Table of distance to the site's neighbours and change in volume per atom for point defects in crystals that contain selenium

The distance to the site's neighbours and change in volume per atom of 9 point defects in crystals that contain selenium are listed below. They were computed with VASP 6.6.1, using r2SCAN.

```
crystal      crystal structure                      defect  mean distance to neighbours (Å)  change in volume (%)
Cd3Te2Se                  P3m1   P-doped, cell of 36 atoms                            2.526                 −0.90
Zn2SeS                  P6_3mc  Al-doped, cell of 32 atoms                            2.377                  1.05
Cd3Hg3Se4S2               P3m1                    8.33% Sb                            2.725                  0.87
Ba3SeS2                  P-6m2                    16.7% La                            3.050                 −4.30
Cu3AsSe4                 I-42m  Bi-doped, cell of 32 atoms                            2.716                  2.32
ZnCdTeSe                   R3m  Sb-doped, cell of 28 atoms                            2.983                  3.34
SnSeS                       C2  Al-doped, cell of 24 atoms                            2.549                 −2.86
ZnCdSeS                   P3m1   I-doped, cell of 36 atoms                            2.948                  4.03
Bi2SeO2                 I4/mmm  Au-doped, cell of 25 atoms                            2.549                  6.15
```

The change in volume per atom ranges from −4.30 % for Ba3SeS2 with 16.7% La to 6.15 % for Au-doped Bi2SeO2. The change in volume per atom does not follow the distance to the site's neighbours in any clear way in this table. P-doped Cd3Te2Se and Au-doped Bi2SeO2 are close in distance to the site's neighbours (2.526 Å, 2.549 Å). They differ clearly in change in volume per atom (−0.90 %, 6.15 %).